# Computed gap between filled and empty levels, maximum shift of a host atom and outward shift of the neighbours for a set of tellurium vacancies

The entries of the following table give the gap between filled and empty levels, maximum shift of a host atom and outward shift of the neighbours of 16 tellurium vacancies, as computed with PBEsol in VASP.

| crystal | crystal structure | defect | gap between filled and empty levels (eV) | max. shift of a host atom (Å) | mean outward shift of neighbours (Å) |
|---|---|---|---|---|---|
| Al4TeSeS2 | – | Te vacancy, sheet, cell of 31 atoms | 1.35 | 0.46 | -0.3 |
| TeO2 | P4_32_12 | Te vacancy, cell of 23 atoms | 1.01 | 0.99 | 0.3 |
| MgZn5Te6 | Cm | Te vacancy (site 6 of 6), cell of 23 atoms | 0.92 | 0.84 | -0.3 |
| ZnCd4Te5 | R3m | Te vacancy (site 1 of 5), cell of 29 atoms | 0.78 | 0.84 | -0.4 |
| Cd3TeSeS | P3m1 | Te vacancy, cell of 23 atoms | 0.65 | 0.64 | -0.3 |
| Zn5HgTe6 | P3m1 | Te vacancy (site 4 of 6), cell of 35 atoms | 0.62 | 0.77 | -0.5 |
| HgZnTe2 | R3m | Te vacancy (next to 3 Hg and 1 Zn), +2.4% biaxial strain in the (0001) plane, cell of 27 atoms | 0.58 | 0.85 | -0.5 |
| ZnCd4Te4Se | R3m | Te vacancy (site 1 of 4), cell of 29 atoms | 0.56 | 0.86 | -0.4 |
| Mg6Te4SeS | C2/m | Te vacancy (site 2 of 2), cell of 35 atoms | 0.41 | 0.47 | -0.1 |
| Sb4AsTe4Br | – | Te vacancy (site 1 of 4), sheet, cell of 19 atoms | 0.23 | 0.63 | -0.2 |
| Pb3TeSe2 | Immm | Te vacancy, cell of 29 atoms | 0.19 | 0.26 | -0.1 |
| Zn3Te2S | P3m1 | Te vacancy (site 3 of 4), cell of 35 atoms | 0.15 | 0.69 | -0.4 |
| InBi2SbTe6 | – | Te vacancy (next to 3 Bi, 1 In and 2 Sb), sheet, cell of 19 atoms | 0.00 | 0.40 | -0.1 |
| PtTe2 | Pa-3 | Te vacancy, cell of 23 atoms | 0.00 | 0.26 | 0.1 |
| ZrHfTe2Se2 | P2/m | Te vacancy, cell of 23 atoms | 0.00 | 0.35 | 0.3 |
| HfTe2 | – | Te vacancy, sheet, cell of 35 atoms | 0.00 | 0.40 | 0.4 |

The maximum shift of a host atom and the gap between filled and empty levels broadly rise together. Where the maximum shift of a host atom is larger, the gap between filled and empty levels is usually larger too. A counterexample is provided by the Te vacancy in ZnCd4Te4Se, whose maximum shift of a host atom of 0.86 Å is larger than the 0.46 Å of the Te vacancy in Al4TeSeS2, while its gap between filled and empty levels of 0.56 eV is smaller than that of the Te vacancy in Al4TeSeS2, which is 1.35 eV. Separating the table into the 6 crystals that contain zinc and the rest gives mean values of the maximum shift of a host atom of 0.81 Å and 0.49 Å respectively.